## Elastic constant C11, elastic constant C12 and volume per atom in a set of crystals that contain oxygen

The table lists 10 crystals that contain oxygen with their elastic constant C11, elastic constant C12 and volume per atom, calculated with PET-OMat-S in UPET.

| crystal | structure | C11 (GPa) | C12 (GPa) | volume per atom (Å³) |
|---|---|---|---|---|
| TiRuO3 | R3c | 170.7 | 260 | 10.41 |
| Al2SnPbO6 | P4/mmm | 213.7 | 167 | 10.78 |
| LuBO3 | R-3c | 287.8 | 116 | 11.32 |
| Sr2NbAlO6 | P4/mmm | 321.6 | 87 | 12.46 |
| HfVRu2O8 | P-4m2 | 283.8 | 147 | 12.58 |
| GaPb2SbO6 | P4/mmm | 270.5 | 93 | 13.04 |
| InFeBi2O6 | R3 | 190.2 | 113 | 13.92 |
| InCuO2 | R-3m | 164.4 | 65 | 14.24 |
| Sr2ZrHfO6 | P4/mmm | 276.0 | 121 | 14.35 |
| SbO | Pm-3m | 207.8 | 58 | 16.95 |

Among these crystals, InCuO2 has the lowest elastic constant C11, 164.4 GPa, while that of Sr2NbAlO6 is highest, 321.6 GPa. Sorting the crystals by volume per atom gives no clear pattern in their elastic constant C11.